The table below lists the formation energy and shear modulus of 11 crystals of space group Pmm2. I calculated all values with PBEsol in VASP.

<table>
<tr><th>crystal</th><th>formation energy (eV/atom)</th><th>shear modulus (GPa)</th></tr>
<tr><td>In4SbAs3</td><td>-0.1511</td><td>24.1</td></tr>
<tr><td>NiIrSiGe</td><td>-0.4176</td><td>83.9</td></tr>
<tr><td>Mg3CdTe2SeS</td><td>-0.8844</td><td>13.8</td></tr>
<tr><td>Al2In2Sb3As</td><td>-0.1153</td><td>25.6</td></tr>
<tr><td>AlCuSeS</td><td>-0.7038</td><td>31.3</td></tr>
<tr><td>BeCd2HgS4</td><td>-0.5751</td><td>22.5</td></tr>
<tr><td>BaTi2SnO6</td><td>-2.8008</td><td>48.2</td></tr>
<tr><td>Ga4SbAs3</td><td>-0.2443</td><td>38.2</td></tr>
<tr><td>Ga4SbAsP2</td><td>-0.2645</td><td>43.4</td></tr>
<tr><td>CdHgTeSe</td><td>-0.3048</td><td>14.0</td></tr>
<tr><td>Ta2WMoN4</td><td>-0.8834</td><td>189.3</td></tr>
</table>

Sorting the table by formation energy does not bring the shear modulus values into any recognizable order. Of all entries, Al2In2Sb3As has the highest formation energy, at -0.1153 eV/atom, and BaTi2SnO6 the lowest, at -2.8008 eV/atom.